Here you will find 10 silver-doped crystals, each with its density of states near the Fermi level and substitution energy as calculated in GPAW at the PBEsol level.

```
crystal     crystal structure                                                              defect  DOS within 0.4 eV of the Fermi level (states/eV per atom)  substitution energy (eV)
Mg2Al5                 I4/mmm                                          Ag-doped, cell of 35 atoms                                                      0.370                      −0.2
In2Au2SnSb               Pmm2                                          Ag-doped, cell of 24 atoms                                                      0.385                       0.2
PtRu                     R-3m  Ag-doped, +1% biaxial strain in the (0001) plane, cell of 32 atoms                                                      1.257                       0.3
Co                      Fd-3m                                          Ag-doped, cell of 24 atoms                                                      1.205                       0.7
Hf2CuAuSi4              P-4m2                                          Ag-doped, cell of 32 atoms                                                      0.356                       0.8
TiNbInC                 P-6m2                                          Ag-doped, cell of 32 atoms                                                      0.429                       0.9
Rh                        fcc                                          Ag-doped, cell of 27 atoms                                                      1.405                       1.2
PtIrMo6                  Pm-3                                          Ag-doped, cell of 32 atoms                                                      1.042                       1.9
Al2Pt                  I4/mmm   Ag-doped, +1% biaxial strain in the (001) plane, cell of 24 atoms                                                      0.395                       2.4
CoNi3Si8                Pm-3m                                          Ag-doped, cell of 24 atoms                                                      0.258                       3.5
```

Of all the crystals listed, Ag-doped Rh comes out with the highest density of states near the Fermi level (1.405 states/eV per atom), while Ag-doped CoNi3Si8 has the lowest (0.258 states/eV per atom). The substitution energy does not follow the density of states near the Fermi level in any clear way here.